For this exercise, 8 crystals that contain phosphorus were calculated with rSCAN in VASP 6.6.1, and the table gives their effective hole mass, minimum direct gap and effective electron mass. The crystal structures used here had been relaxed beforehand with r2SCAN. No calculation is needed for the mean atomic mass, which is determined by the formula alone.

```
crystal	structure	hole mass (mₑ)	minimum direct gap (eV)	electron mass (mₑ)	mean atomic mass (u)
In8As5P3	Pm	0.07	0.3	0.03	86.63
In3AsP2	I-4m2	0.12	0.7	0.05	80.22
Ga2In2AsP3	R3m	0.18	0.6	0.08	67.12
Ga5As3P2	Imm2	0.19	1.4	0.08	63.53
AlIn2AsP2	P3m1	0.21	1.4	0.10	65.58
Al3Ga3AsP5	P3m1	0.35	1.8	0.32	43.33
GaPO4	Pnma	1.86	4.7	0.43	27.45
Li6AsPO8	P23	1.95	5.3	0.67	17.22
```

If we order the crystals by minimum direct gap, the mean atomic mass mostly falls along the list. Check In3AsP2 and Ga2In2AsP3 for yourself. In3AsP2 has the larger minimum direct gap (0.7 eV, against 0.6 eV for Ga2In2AsP3), yet its mean atomic mass (80.22 u) is higher than that of Ga2In2AsP3 (67.12 u).

The minimum direct gap ranges from 0.3 eV for In8As5P3 up to 5.3 eV for Li6AsPO8. A mean minimum direct gap of 0.8 eV is found for the 4 crystals that contain indium, and one of 3.3 eV for the rest.